For 12 crystals of space group Cmmm, the table gives the volume per atom and formation energy, as calculated with PBE in VASP. The mean atomic mass follows directly from the formula and was not calculated.

```
crystal       volume per atom (Å³)  mean atomic mass (u)  formation energy (eV/atom)
Ni3IrSi8                      14.0                  49.4                      -0.389
Nb5MoN6                       10.7                  53.7                      -0.850
TiTa2Co9                      11.8                  78.3                      -0.244
Lu4Co2Ni11B4                  13.0                  71.7                      -0.356
W5Mo                          16.1                 169.2                      -0.003
NbWSe4                        22.7                  98.8                      -0.356
NdTbCd8Ni2                    21.7                 110.0                      -0.207
NbSb2O7F                      12.5                  42.5                      -1.724
TiWO4                         11.1                  49.3                      -2.418
ZrCr3N4                        9.9                  37.9                      -0.728
TiTa3                         18.0                 147.7                       0.042
In4As3N                       21.1                  87.3                       0.210
```

Of all entries, In4As3N has the highest formation energy and TiWO4 the lowest: 0.210 eV/atom and -2.418 eV/atom. In most cases, the crystal with the higher formation energy also has the higher mean atomic mass. This does not hold for ZrCr3N4 and TiWO4. The formation energy of ZrCr3N4, -0.728 eV/atom, exceeds the -2.418 eV/atom of TiWO4, but the mean atomic mass of ZrCr3N4 is lower: 37.9 u against 49.3 u. The tendency fails for In4As3N and W5Mo too: with 0.210 eV/atom against -0.003 eV/atom, In4As3N has the higher formation energy, but with 87.3 u against 169.2 u, its mean atomic mass is lower than that of W5Mo.